# Computed elastic constant C33, longitudinal speed of sound, elastic constant C11 and elastic constant C13 of crystals of space group P3m1 that contain nitrogen

The table lists the elastic constant C33, longitudinal speed of sound, elastic constant C11 and elastic constant C13 of 12 crystals of space group P3m1 that contain nitrogen, calculated with MACE-MPA-0 in MACE.

```
crystal	C33 (GPa)	longitudinal speed of sound (km/s)	C11 (GPa)	C13 (GPa)
HfTaNb4N6	743.6	7.646	625.5	223.4
NbVCN	516.5	8.011	476.6	200.8
Nb3CrMoN5	722.6	8.102	562.2	197.7
HfCr2WN4	474.4	6.046	399.7	196.7
VCrWN3	468.4	6.754	494.6	178.7
TaCr4CN4	572.4	6.966	398.5	177.3
Ti3Al2MoN2	343.6	8.008	305.2	120.0
Al5GaP3N3	235.9	7.751	166.8	86.8
YGaN2	139.6	5.324	136.8	78.0
Al3In3As2N4	188.2	5.462	140.7	72.2
MgHfN2	326.9	5.817	331.7	70.9
In6AsP2N3	127.5	4.427	117.3	50.3
```

Across the table, Nb3CrMoN5 is at the top end of the longitudinal speed of sound range with 8.102 km/s, and In6AsP2N3 is at the bottom end with 4.427 km/s. Crystals with a higher elastic constant C13 tend to have a higher longitudinal speed of sound as well, though not without exception.

One exception is HfCr2WN4 compared with Al5GaP3N3. Its elastic constant C13 of 196.7 GPa exceeds the 86.8 GPa of Al5GaP3N3, while its longitudinal speed of sound of 6.046 km/s is lower than the 7.751 km/s of Al5GaP3N3. Despite a similar elastic constant C13 of 197.7 GPa for Nb3CrMoN5 and 196.7 GPa for HfCr2WN4, the two differ in longitudinal speed of sound: 8.102 km/s against 6.046 km/s.